Densities of crystals that contain beryllium

Below are densities of 14 crystals that contain beryllium, calculated with PBE using VASP 6.6.1. The column of mean atomic mass is taken from the formulas alone.

<table>
<tr><th>crystal</th><th>structure</th><th>density (g/cm³)</th><th>mean atomic mass (u)</th></tr>
<tr><td>Yb3Be2</td><td>Pm-3m</td><td>6.36</td><td>107.43</td></tr>
<tr><td>Be3I2</td><td>R-3c</td><td>3.40</td><td>56.17</td></tr>
<tr><td>BeAs2</td><td>cubic Laves</td><td>4.67</td><td>52.95</td></tr>
<tr><td>Be2Se3</td><td>Imm2</td><td>4.38</td><td>50.99</td></tr>
<tr><td>Be2Se3</td><td>P-6m2</td><td>3.69</td><td>50.99</td></tr>
<tr><td>Be2SbCl</td><td>P6/mmm</td><td>3.17</td><td>43.81</td></tr>
<tr><td>Be5Te2</td><td>P3m1</td><td>4.26</td><td>42.89</td></tr>
<tr><td>TbBe2H2</td><td>P6/mmm</td><td>5.96</td><td>35.79</td></tr>
<tr><td>ZnBe3Se</td><td>P6_3mc</td><td>2.64</td><td>34.28</td></tr>
<tr><td>Be3AgS4</td><td>I-43m</td><td>3.72</td><td>32.89</td></tr>
<tr><td>Be3NiS4</td><td>P-43m</td><td>2.96</td><td>26.75</td></tr>
<tr><td>BeC2</td><td>R-3m</td><td>2.85</td><td>11.01</td></tr>
<tr><td>Be16H</td><td>P1</td><td>1.85</td><td>8.54</td></tr>
<tr><td>BeH2</td><td>P2</td><td>0.71</td><td>3.68</td></tr>
</table>

The density is highest for Yb3Be2 and lowest for BeH2, at 6.36 g/cm³ and 0.71 g/cm³ respectively. On the whole, density follows mean atomic mass: where the mean atomic mass is higher, the density tends to be higher. The trend does not hold for Be3I2 and TbBe2H2. Although the mean atomic mass of Be3I2 is higher (56.17 u versus 35.79 u), its density is lower (3.40 g/cm³ versus 5.96 g/cm³). More space per atom accounts for the difference. With 27.4 Å³ per atom against 10.0 Å³ for TbBe2H2, Be3I2 ends up less dense, although its atoms are heavier. Likewise, Be2SbCl has a higher mean atomic mass than Be3AgS4, 43.81 u compared with 32.89 u, while its density is lower, with 3.17 g/cm³ for Be2SbCl and 3.72 g/cm³ for Be3AgS4. Although the atoms of Be2SbCl are heavier than those of Be3AgS4, each takes up 23.0 Å³ against 14.7 Å³. Since density is mean atomic mass divided by volume per atom, this larger volume makes Be2SbCl the less dense crystal.